Here are 17 crystals that contain fluorine with their band gap and mean nearest-neighbour distance, all calculated with PBE+D3(BJ) in SIESTA 5.4.2.

| crystal | structure | band gap (eV) | mean nearest-neighbour distance (Å) |
|---|---|---|---|
| KF | rock salt | 6.143 | 2.675 |
| PbF4 | I4/mmm | 1.376 | 2.092 |
| Na2CuF4 | P2_1/c | 0.595 | 2.047 |
| CaF2 | Pmc2_1 | 6.231 | 2.263 |
| CaAlF5 | C2/c | 7.116 | 1.877 |
| K2CuF4 | P2_1/c | 1.156 | 2.127 |
| Cs2InAgF6 | Fm-3m | 1.999 | 2.379 |
| HgF2 | fluorite | 1.287 | 2.422 |
| NaPF4 | Cmcm | 3.701 | 1.795 |
| K2IF | P4/mmm | 4.176 | 3.256 |
| CsHgF3 | cubic perovskite | 1.074 | 2.484 |
| ZnF2 | Pbcn | 4.007 | 2.022 |
| KZnF3 | cubic perovskite | 4.157 | 2.220 |
| LiInF4 | R-3m | 3.599 | 2.111 |
| Li2SnF6 | P-31m | 4.618 | 2.009 |
| AlCuF4 | Cmmm | 0.614 | 1.887 |
| NaF | rock salt | 6.252 | 2.323 |

In this table, the band gap does not follow the mean nearest-neighbour distance in any clear way. The crystals that contain copper (3 of them) have a mean band gap of 0.788 eV, the others one of 3.981 eV. Compare CaAlF5 and AlCuF4. Their mean nearest-neighbour distance is nearly equal, 1.877 Å against 1.887 Å, yet the band gap is 7.116 eV for the one and 0.614 eV for the other. Keep in mind that PBE+D3(BJ) tends to give smaller band gaps than measurements do.